# Mean nearest-neighbour distance and formation energy of crystals that contain molybdenum

This covers 10 crystals that contain molybdenum. For each one the table gives mean nearest-neighbour distance and formation energy, calculated with rev-vdW-DF2 in VASP.

\begin{tabular}{lrrr}
\hline
crystal & structure & mean nearest-neighbour distance (Å) & formation energy (eV/atom) \\
\hline
W3MoS12 & P4 & 2.208 & -0.424 \\
ReMoS4 & Pm & 2.396 & -0.729 \\
Zr2TiMoS8 & P2/m & 2.463 & -1.354 \\
TiMoSe2S2 & P-6m2 & 2.488 & -1.007 \\
WMoSe3S & P3m1 & 2.502 & -0.699 \\
V2WMoSe8 & P-6m2 & 2.517 & -0.667 \\
Mo3Te2Se4 & P-3m1 & 2.598 & -0.326 \\
ReMoTe4 & P-6m2 & 2.719 & -0.014 \\
NbW2MoTe8 & Pmm2 & 2.741 & -0.197 \\
MoSnTe4 & P3m1 & 2.868 & 0.014 \\
\hline
\end{tabular}

Crystals with a higher formation energy mostly have a larger mean nearest-neighbour distance as well. It's a tendency, not a rule. Compare W3MoS12 with TiMoSe2S2. W3MoS12 has a higher formation energy (-0.424 eV/atom against -1.007 eV/atom). Its mean nearest-neighbour distance, though, is smaller: 2.208 Å against 2.488 Å. I split the table. The 4 crystals that contain tellurium average -0.131 eV/atom in formation energy. The remaining ones average -0.813 eV/atom.